For 11 crystals of two elements, the estimated Vickers hardness, bulk modulus and transverse speed of sound were calculated at the CHGNet 0.3.0 level in the chgnet package. The results are tabulated below.

```
crystal    structure  estimated Vickers hardness (GPa)  bulk modulus (GPa)  transverse speed of sound (km/s)
GaAs        wurtzite                               0.8               25.81                             1.028
GaSb        wurtzite                               1.0               26.47                             1.116
Ge7Sn          P-43m                               0.6               46.85                             0.877
AlSb        wurtzite                               1.2               48.16                             1.392
AlAs     zinc blende                               0.9               56.68                             1.268
Si2Ge           P3m1                               1.6               62.26                             1.810
Si5Ge3          Amm2                               1.1               63.84                             1.498
Si2Sn           P3m1                               2.6               64.56                             2.129
Si3N4         P6_3/m                              14.0              191.95                             5.442
AlN         wurtzite                              10.6              216.48                             4.673
Si3N4          Fd-3m                              21.6              244.84                             6.020
```

The highest bulk modulus in the table belonged to Si3N4 (Fd-3m), at 244.84 GPa, and the lowest to GaAs, at 25.81 GPa. In most cases, the crystals with the higher bulk modulus also showed the higher transverse speed of sound. Ge7Sn and GaAs went against this trend. Ge7Sn had the higher bulk modulus of the two (46.85 GPa against 25.81 GPa), yet its transverse speed of sound was lower: 0.877 km/s against 1.028 km/s.